**Worked example: density, lattice parameter a and band gap of crystals of space group I-4**

The table below lists the density, lattice parameter a and band gap of 14 crystals of space group I-4, all calculated with GFN1-xTB in tblite 0.8.0.

| crystal | density (g/cm³) | a (Å) | band gap (eV) |
|---|---|---|---|
| Ag2HgI4 | 5.89 | 6.3929 | 3.3 |
| Si4PbC5 | 5.19 | 7.2522 | 2.2 |
| Si4GePbN8 | 5.13 | 6.8128 | 2.2 |
| HfSi4GeN8 | 4.99 | 6.8142 | 2.2 |
| Si5PbN8 | 4.80 | 6.7768 | 2.3 |
| HfSi5N8 | 4.63 | 6.7542 | 2.0 |
| Si4SnC5 | 4.17 | 7.1416 | 2.0 |
| Si4Ge5Sn | 4.14 | 9.0979 | 0.4 |
| Si5SnN8 | 4.03 | 6.7062 | 2.6 |
| ZrSi4C5 | 3.62 | 7.2274 | 1.5 |
| Si5GeN8 | 3.62 | 6.6605 | 3.7 |
| TiSi5N8 | 3.43 | 6.6181 | 1.3 |
| Si5CN8 | 3.31 | 6.5068 | 2.9 |
| Si9Sn | 2.72 | 8.9469 | 0.4 |

Crystals with a larger band gap mostly have a smaller lattice parameter a, although this is a tendency rather than a strict rule. Si4PbC5 and TiSi5N8 go against this. The band gap is larger for Si4PbC5 (2.2 eV) than for TiSi5N8 (1.3 eV), whereas the lattice parameter a of Si4PbC5, 7.2522 Å, is larger than that of TiSi5N8, 6.6181 Å. In the series Si5GeN8 3.7 eV, Si5SnN8 2.6 eV, Si5PbN8 2.3 eV, one element moves down its group of the periodic table, and the band gap falls at each step. Split the table into the 4 crystals that contain tin and the rest. The mean band gap is 1.4 eV in the first group and 2.4 eV in the second.